### Crystals of space group Amm2 and their calculated effective electron mass, minimum direct gap and effective hole mass

The following table holds calculated values. It gives the effective electron mass, minimum direct gap and effective hole mass for 9 crystals of space group Amm2. The calculations used SCAN in VASP. Before these calculations, the structures were relaxed with another method. That method was r2SCAN. Mean atomic mass comes directly from the formula. The calculations do not produce it.

```
crystal     electron mass (mₑ)  minimum direct gap (eV)  hole mass (mₑ)  mean atomic mass (u)
KHf2BiO6                   1.1                     4.25             1.8                 70.11
KYHf2O6                    1.0                     4.94             1.6                 58.10
KLaHf2O6                   0.6                     4.27             1.4                 63.10
ZrHfGe2O6                  0.6                     3.35             0.8                 51.10
ZrSiGe2O6                  0.5                     3.48             0.9                 36.06
SnAs2H5CI3                 0.5                     1.37             0.8                 55.53
ZrHfSi2O8                  0.4                     3.75             1.5                 37.82
SnP2H5CI3                  0.3                     1.52             0.8                 48.20
SnH5CI3N2                  0.2                     0.94             0.1                 45.37
```

As a rule, a higher mean atomic mass goes with a larger effective electron mass in this table. SnP2H5CI3 and ZrSiGe2O6 form an exception. SnP2H5CI3 has the higher mean atomic mass of the two, with 48.20 u against 36.06 u. Its effective electron mass, however, is smaller, with 0.3 mₑ against 0.5 mₑ. The 3 crystals that contain potassium have a mean effective electron mass of 0.9 mₑ. The remaining crystals have a mean of 0.4 mₑ.